## Crystals of space group I4/mmm: calculated band gaps

For 9 crystals of space group I4/mmm, the band gaps were calculated with v2-sregTM in VASP. The results are given in the following table. Structural relaxation was carried out in advance with r2SCAN, not with the method used for the values reported here. The values of mean atomic mass were taken from the formulas and are not outputs of the calculations.

```
crystal   mean atomic mass (u)  band gap (eV)
Mg6CdO7                   26.4           1.70
Mg6ZnO7                   23.1           3.11
Mn3GaCo4                  58.8           0.00
Mg6HgO7                   32.7           0.00
Ba3PdO4                   72.8           2.32
Nb2Cu3                    75.3           0.00
V4W3                     107.9           0.00
Ca2SiO4                   24.6           4.39
Zr2N2O                    45.3           1.80
```

Where only one element changes, moving down a group of the periodic table, the band gap falls at each step: Mg6ZnO7 3.11 eV, Mg6CdO7 1.70 eV, Mg6HgO7 0.00 eV. As a rule, though not without exceptions, the crystals with the higher mean atomic mass are those with the smaller band gap.

This does not hold for Ba3PdO4 and Mg6HgO7. The mean atomic mass is 72.8 u for Ba3PdO4 and 32.7 u for Mg6HgO7, whereas the band gap is 2.32 eV for Ba3PdO4 and 0.00 eV for Mg6HgO7, so that the band gap of Ba3PdO4 is larger. For the 6 crystals in the table that contain oxygen, the mean band gap amounts to 2.22 eV. The remaining crystals average 0.00 eV.